Here we list 11 point defects in crystals that contain zinc together with their distance to the site's neighbours, change in volume per atom and maximum gap near the Fermi level. The values are results of r2SCAN calculations that we run in the unnamed code.

```json
[
  {"crystal": "Cu2ZnSnS4", "crystal structure": "I-4", "defect": "25% I", "mean distance to neighbours (Å)": 2.946, "change in volume (%)": 15.499, "max. gap near the Fermi level (eV)": 0.726},
  {"crystal": "MgZn4CdO6", "crystal structure": "Cm", "defect": "Cl-doped, cell of 24 atoms", "mean distance to neighbours (Å)": 2.432, "change in volume (%)": 5.884, "max. gap near the Fermi level (eV)": 1.308},
  {"crystal": "ZnSnP2", "crystal structure": "I-42d", "defect": "10% Te", "mean distance to neighbours (Å)": 2.815, "change in volume (%)": 2.636, "max. gap near the Fermi level (eV)": 0.744},
  {"crystal": "ZnAg2SnS4", "crystal structure": "I-42m", "defect": "Te-doped, cell of 32 atoms", "mean distance to neighbours (Å)": 2.737, "change in volume (%)": 2.027, "max. gap near the Fermi level (eV)": 0.339},
  {"crystal": "Zn3HgS4", "crystal structure": "P-4m2", "defect": "Sb-doped, +1.2% biaxial strain in the (001) plane, cell of 32 atoms", "mean distance to neighbours (Å)": 2.727, "change in volume (%)": 1.853, "max. gap near the Fermi level (eV)": 1.263},
  {"crystal": "ZnO", "crystal structure": "wurtzite", "defect": "F-doped, cell of 36 atoms", "mean distance to neighbours (Å)": 2.167, "change in volume (%)": 1.696, "max. gap near the Fermi level (eV)": 1.145},
  {"crystal": "Zn3Hg2Se5", "crystal structure": "R3m", "defect": "Cd-doped, cell of 30 atoms", "mean distance to neighbours (Å)": 2.651, "change in volume (%)": 1.585, "max. gap near the Fermi level (eV)": 0.209},
  {"crystal": "InGaZnO4", "crystal structure": "R3m", "defect": "Hf-doped, cell of 49 atoms", "mean distance to neighbours (Å)": 2.113, "change in volume (%)": 0.744, "max. gap near the Fermi level (eV)": 1.785},
  {"crystal": "Mg2ZnO3", "crystal structure": "P-3m1", "defect": "Cu-doped, cell of 54 atoms", "mean distance to neighbours (Å)": 2.134, "change in volume (%)": -0.104, "max. gap near the Fermi level (eV)": 2.399},
  {"crystal": "ZnCdO2", "crystal structure": "P-4m2", "defect": "Al-doped, cell of 32 atoms", "mean distance to neighbours (Å)": 1.792, "change in volume (%)": -0.722, "max. gap near the Fermi level (eV)": 0.453},
  {"crystal": "ZnHg2Se3", "crystal structure": "C2", "defect": "11.1% Al", "mean distance to neighbours (Å)": 2.438, "change in volume (%)": -0.824, "max. gap near the Fermi level (eV)": 1.170}
]
```

The table places Cu2ZnSnS4 with 25% I at one end of the distance to the site's neighbours range, with 2.946 Å, and Al-doped ZnCdO2 at the other, with 1.792 Å. Most crystals that have a larger distance to the site's neighbours also show a larger change in volume per atom. One departure is seen for Sb-doped Zn3HgS4, whose distance to the site's neighbours of 2.727 Å is larger than the 2.432 Å of Cl-doped MgZn4CdO6, while its change in volume per atom of 1.853 % is smaller than the 5.884 % of Cl-doped MgZn4CdO6. The tendency also fails for ZnHg2Se3 with 11.1% Al and Hf-doped InGaZnO4. ZnHg2Se3 with 11.1% Al reaches a larger distance to the site's neighbours than Hf-doped InGaZnO4, 2.438 Å against 2.113 Å, and still ends up with a smaller change in volume per atom: -0.824 % compared with 0.744 %. A nearly equal distance to the site's neighbours (2.432 Å for Cl-doped MgZn4CdO6, 2.438 Å for ZnHg2Se3 with 11.1% Al) does not bring a similar change in volume per atom here, since the values are 5.884 % and -0.824 %. For the 5 crystals that contain oxygen, the mean distance to the site's neighbours is 2.128 Å. For all others it is 2.719 Å.